Calculated elastic constant C33, elastic constant C13, mean nearest-neighbour distance and minimum optical phonon frequency, crystals that contain sodium

Here we collect elastic constant C33, elastic constant C13, mean nearest-neighbour distance and minimum optical phonon frequency of 8 crystals that contain sodium, each value calculated with PET-MAD-S 1.6 using UPET.

```
crystal      structure  C33 (GPa)  C13 (GPa)  mean nearest-neighbour distance (Å)  min. optical phonon at Γ (cm⁻¹)
Na2SrSiS4        I-42m         64       21.2                               2.3928                               59
Ba2Na2CS         P-6m2         54       13.5                               2.8277                              -65
NaAgSe          P4/nmm         63       27.1                               2.8569                               61
Na6SeC           P-6m2         41        8.4                               2.6572                             -133
NaCuSi        P6_3/mmc         39       16.6                               2.5850                               59
NaIn3Sb2Te2      P-4m2         44       24.1                               2.8547                               27
Na7Pt4Sb            R3         42       18.4                               2.7381                               40
Na2MgF4         I4/mmm        116       32.2                               2.0088                              -51
```

For this set, knowing the elastic constant C33 tells us little about the mean nearest-neighbour distance. The mean nearest-neighbour distance spans from 2.0088 Å for Na2MgF4 to 2.8569 Å for NaAgSe.

The table lists imaginary frequencies as negative numbers. Where one appears, the structure is not stable in this form.